**Crystals that contain nitrogen: density and elastic constant C33**

The following 17 crystals that contain nitrogen were calculated with MACE-MPA-0 in MACE, and the table reports their density and elastic constant C33.

```
crystal    structure  density (g/cm³)  C33 (GPa)
HfWCN           P3m1            14.41        489
ZrHf5N6        P-6m2            12.56        527
Ta5Nb5N12       P321            10.29        482
TaNb2CN2        P3m1            10.07        654
HfNb2CN2        I4mm             9.84        520
TiTaNbN3        I4mm             9.63        442
ZrTiMo4N6       P3m1             8.07        644
ZrHfTi2N4     P4/mmm             7.99        489
Fe4Co4CN      P4/mmm             7.72        329
NbCrN2          R-3m             7.40        397
AlIn6BN8       P-42m             6.45        182
Ga2CuSiN4      P-6m2             5.69        221
AlIn2Sb2N       P3m1             5.34        101
AlIn3Sb3N       P3m1             5.33         79
MgSnN2          P3m1             4.90        182
Cs2INO8        I-4m2             3.26         19
Al6AsP2N3       P3m1             3.05        224
```

The densities range from 3.05 g/cm³ for Al6AsP2N3 to 14.41 g/cm³ for HfWCN. In general, the density rises with the elastic constant C33, though not in every case. ZrTiMo4N6 and Ta5Nb5N12 run counter to this tendency. ZrTiMo4N6 has the higher elastic constant C33 of the two, 644 GPa against 482 GPa, but a lower density, 8.07 g/cm³ against 10.29 g/cm³. Of the crystals in the table, 4 contain hafnium. Their mean density is 11.20 g/cm³, while that of the rest is 6.71 g/cm³.